**Films that contain bismuth and their calculated band gap and mean nearest-neighbour distance**

We list below the band gap and mean nearest-neighbour distance of 19 films that contain bismuth. None of these numbers is measured: all come from PBEsol calculations run in Quantum ESPRESSO 7.5.

| crystal | crystal structure | film | band gap (eV) | mean nearest-neighbour distance (Å) |
|---|---|---|---|---|
| Na2YBiS4(11-20) | – | 8 Å, Y at the surface | 2.695 | 2.6556 |
| Sc2BiBrO4(101) | P4/mmm | 3.6 Å | 2.396 | 2.0859 |
| BiVO4(001) | I4_1/a | 11.6 Å | 2.165 | 1.8177 |
| MgTiBi2O6(11-20) | R-3 | 11.3 Å | 1.969 | 2.0120 |
| Bi2O3(001) | Pccn | 8.4 Å | 1.710 | 2.1080 |
| Na2BiSbS4(11-20) | – | 8 Å, Sb at the surface | 1.692 | 2.5854 |
| Bi2SeO2(101) | I4/mmm | 7.4 Å | 1.688 | 2.3201 |
| Ba2TaBiO6(010) | C2/m | 9.0 Å | 0.855 | 2.1320 |
| Bi2TeO2(101) | I4/mmm | 11.3 Å | 0.565 | 2.4120 |
| GaInBi2(11-20) | P3m1 | 6.9 Å | 0.244 | 2.7786 |
| Na3Bi(0001) | P6_3/mmc | 4.8 Å | 0.176 | 3.1013 |
| BiSb(0001) | – | 8 Å, Sb at the surface | 0.000 | 3.0218 |
| GaBi(001) | P4/nmm | 18.8 Å | 0.000 | 2.9158 |
| PtBi2(100) | I4/mmm | 6.8 Å | 0.000 | 2.7754 |
| In2Bi(11-20) | P6_3/mmc | 10.8 Å | 0.000 | 3.1738 |
| Sr2Bi(100) | I4/mmm | 7.5 Å | 0.000 | 3.4085 |
| PbBi(001) | rock salt | 9.6 Å | 0.000 | 3.1535 |
| RhPbBi(010) | Ima2 | 10.1 Å | 0.000 | 2.7457 |
| InBi(0001) | – | 8 Å, In at the surface | 0.000 | 2.9385 |

- Of all the crystals in the table, Sr2Bi(100) has the largest mean nearest-neighbour distance, 3.4085 Å, and BiVO4(001) the smallest, 1.8177 Å.
- If we compare two crystals, the one with the larger mean nearest-neighbour distance will in most cases have the smaller band gap.
- Na3Bi(0001) and PtBi2(100) go against this. Although Na3Bi(0001) has the larger mean nearest-neighbour distance of the two (3.1013 Å and 2.7754 Å), its band gap of 0.176 eV is larger than the 0.000 eV of PtBi2(100).
- Na2YBiS4(11-20) and Bi2O3(001) also go against the tendency. Although Na2YBiS4(11-20) has the larger mean nearest-neighbour distance (2.6556 Å compared with 2.1080 Å), its band gap (2.695 eV) is larger than that of Bi2O3(001) (1.710 eV).